**Computed estimated Vickers hardness and longitudinal speed of sound of crystals that contain boron**

Using SevenNet-l3i5 within SevenNet, we calculated the estimated Vickers hardness and longitudinal speed of sound of 11 crystals that contain boron. The results are collected in the table. The mean atomic mass is fixed by the chemical formula and therefore does not depend on the calculations.

```json
[
  {"crystal": "Al3BSb2As2 (Pmm2)", "estimated Vickers hardness (GPa)": 4, "longitudinal speed of sound (km/s)": 4.77, "mean atomic mass (u)": 61},
  {"crystal": "AlB2Sb3 (Imm2)", "estimated Vickers hardness (GPa)": 5, "longitudinal speed of sound (km/s)": 4.58, "mean atomic mass (u)": 69},
  {"crystal": "AlB2As3 (P3m1)", "estimated Vickers hardness (GPa)": 6, "longitudinal speed of sound (km/s)": 5.15, "mean atomic mass (u)": 46},
  {"crystal": "AlB2As3 (Imm2)", "estimated Vickers hardness (GPa)": 7, "longitudinal speed of sound (km/s)": 5.35, "mean atomic mass (u)": 46},
  {"crystal": "AlBP2 (R3m)", "estimated Vickers hardness (GPa)": 8, "longitudinal speed of sound (km/s)": 7.93, "mean atomic mass (u)": 25},
  {"crystal": "B4AsP3 (Amm2)", "estimated Vickers hardness (GPa)": 10, "longitudinal speed of sound (km/s)": 7.83, "mean atomic mass (u)": 26},
  {"crystal": "B6Sb3AsP2 (P31m)", "estimated Vickers hardness (GPa)": 11, "longitudinal speed of sound (km/s)": 6.75, "mean atomic mass (u)": 47},
  {"crystal": "B3AsP2 (Cmc2_1)", "estimated Vickers hardness (GPa)": 13, "longitudinal speed of sound (km/s)": 8.28, "mean atomic mass (u)": 28},
  {"crystal": "AlB3P4 (P-43m)", "estimated Vickers hardness (GPa)": 13, "longitudinal speed of sound (km/s)": 10.11, "mean atomic mass (u)": 23},
  {"crystal": "AlB2N3 (Imm2)", "estimated Vickers hardness (GPa)": 25, "longitudinal speed of sound (km/s)": 12.04, "mean atomic mass (u)": 15},
  {"crystal": "BN (wurtzite)", "estimated Vickers hardness (GPa)": 42, "longitudinal speed of sound (km/s)": 14.73, "mean atomic mass (u)": 12}
]
```

The longitudinal speed of sound generally follows the estimated Vickers hardness, being higher in crystals whose estimated Vickers hardness is higher. This tendency is not without exceptions. Although B6Sb3AsP2 has the higher estimated Vickers hardness (11 GPa against 8 GPa for AlBP2), its longitudinal speed of sound of 6.75 km/s is lower than that of AlBP2, 7.93 km/s. Separating the 3 crystals that contain antimony from the rest gives mean longitudinal speed of sound values of 5.37 km/s and 8.93 km/s, respectively.